Density, formation energy, mean nearest-neighbour distance and band gap of crystals that contain sulfur

CP2K was used to calculate the density, formation energy, mean nearest-neighbour distance and band gap of 14 crystals that contain sulfur with PBE+D3, and the results were entered in the table. As is usual with PBE+D3, the calculated band gaps were expected to be smaller than measured values.

| crystal | structure | density (g/cm³) | formation energy (eV/atom) | mean nearest-neighbour distance (Å) | band gap (eV) |
|---|---|---|---|---|---|
| Hg3SeS2 | Cm | 7.59 | -0.20 | 2.58 | 0.000 |
| Cd5Hg3SeS7 | R3m | 5.85 | -0.55 | 2.56 | 0.000 |
| Zn4Bi2S | P4/mmm | 6.85 | 0.20 | 2.76 | 0.000 |
| Zn4P2S | P4/mmm | 4.76 | -0.07 | 2.48 | 0.000 |
| GaInS3 | R3c | 4.57 | -0.66 | 2.42 | 0.194 |
| Sb2Te2S | R3m | 5.94 | -0.15 | 2.93 | 0.414 |
| HgPbS2 | R3m | 8.16 | -0.31 | 2.79 | 0.537 |
| NaBiS2 | I4_1/amd | 5.19 | -0.81 | 2.83 | 0.749 |
| GeS2 | P4_2/nmc | 3.35 | -0.38 | 2.26 | 0.916 |
| BaS2 | C2/c | 3.79 | -1.54 | 2.46 | 1.538 |
| As4S3O3 | C2 | 3.48 | -0.57 | 1.99 | 2.071 |
| NaAlS2 | I4_1/amd | 2.62 | -1.24 | 2.37 | 2.109 |
| NaLaS2 | I4_1/amd | 3.71 | -2.02 | 2.88 | 2.269 |
| BaLiB3S6 | Cc | 2.53 | -1.03 | 1.99 | 2.849 |

The table showed a tendency for crystals of larger band gap to have a lower density. An exception was HgPbS2: its band gap of 0.537 eV was larger than the 0.000 eV of Zn4P2S, yet its density, 8.16 g/cm³, was higher than that of Zn4P2S, 4.76 g/cm³. HgPbS2 showed the highest density in the table (8.16 g/cm³), while the lowest density, 2.53 g/cm³, was found for BaLiB3S6. Taken separately, the 3 crystals that contain mercury averaged 7.20 g/cm³ in density, while the others averaged 4.25 g/cm³.